This table holds calculated longitudinal speed of sound, volume per atom, Young's modulus and Debye temperature for 15 crystals that contain germanium. The method was PET-OMAD-S, and the program UPET 0.3.1.

| crystal | structure | longitudinal speed of sound (km/s) | volume per atom (Å³) | Young's modulus (GPa) | elastic Debye temperature (K) |
|---|---|---|---|---|---|
| Pt8SiGe3 | P4/mmm | 4.17 | 16.1 | 151 | 250.54 |
| SiGeSn2 | P2/c | 3.86 | 27.6 | 50 | 213.32 |
| SiGeO4 | I4_1md | 9.37 | 8.6 | 394 | 882.18 |
| MgGeP2 | I-42d | 5.97 | 21.9 | 78 | 375.31 |
| Si6GeC7 | R3m | 10.90 | 10.6 | 400 | 1018.35 |
| Si8Ge2SnC | P1 | 6.53 | 19.3 | 124 | 455.63 |
| HfGeO4 | I4_1md | 6.53 | 10.9 | 253 | 523.10 |
| Mg2Ge | P4/nmm | 5.19 | 20.2 | 75 | 363.99 |
| Ge3PbO8 | Immm | 6.36 | 10.6 | 203 | 495.24 |
| Si7GeSn2 | R3m | 5.65 | 22.9 | 90 | 361.54 |
| SiGe2 | fluorite | 3.77 | 19.1 | 15 | 129.98 |
| Mo2Si3Ge | Amm2 | 7.47 | 13.7 | 358 | 633.21 |
| TaWMo2Si4Ge4 | Imm2 | 6.28 | 14.3 | 328 | 519.61 |
| Pt6Si2Ge | Cmcm | 4.32 | 15.6 | 158 | 260.13 |
| GeSn | P2_1 | 3.46 | 24.9 | 62 | 221.26 |

The Debye temperature ranges from 129.98 K for SiGe2 to 1018.35 K for Si6GeC7. In general, the Debye temperature is higher where the longitudinal speed of sound is higher. Compared with TaWMo2Si4Ge4, Si8Ge2SnC has a higher longitudinal speed of sound, 6.53 km/s against 6.28 km/s. Its Debye temperature, however, is lower: 455.63 K against 519.61 K. Averaged over the 3 crystals that contain oxygen, the Debye temperature is 633.51 K, against 400.24 K for the remaining crystals.